## Calculated volume per atom, longitudinal speed of sound and bulk modulus of crystals that contain tungsten

The table lists volume per atom, longitudinal speed of sound and bulk modulus for 9 crystals that contain tungsten, calculated with PET-OMAD-S in UPET.

| crystal | volume per atom (Å³) | longitudinal speed of sound (km/s) | bulk modulus (GPa) |
|---|---|---|---|
| Ti2NbW3N6 (P3m1) | 9.91 | 7.149 | 326.07 |
| TiW3C2N2 (P3m1) | 10.12 | 6.644 | 324.61 |
| TiWN (Cm) | 11.86 | 6.055 | 257.68 |
| WSi2 (I4/mmm) | 13.38 | 6.652 | 214.50 |
| NiW3 (Cu3Au type) | 14.42 | 4.285 | 229.28 |
| W4SiGe7 (Imm2) | 14.71 | 5.633 | 190.14 |
| RuWMo2 (Heusler) | 15.04 | 5.420 | 279.09 |
| TaWMo3 (Cm) | 15.81 | 5.215 | 251.38 |
| AgW4 (I4/m) | 15.95 | 4.544 | 254.97 |

The longitudinal speed of sound ranges from 4.285 km/s for NiW3 to 7.149 km/s for Ti2NbW3N6. Crystals with a larger volume per atom tend to have a lower longitudinal speed of sound. Compared with NiW3, RuWMo2 has a larger volume per atom (15.04 Å³ against 14.42 Å³) but a higher longitudinal speed of sound (5.420 km/s against 4.285 km/s), contrary to the tendency.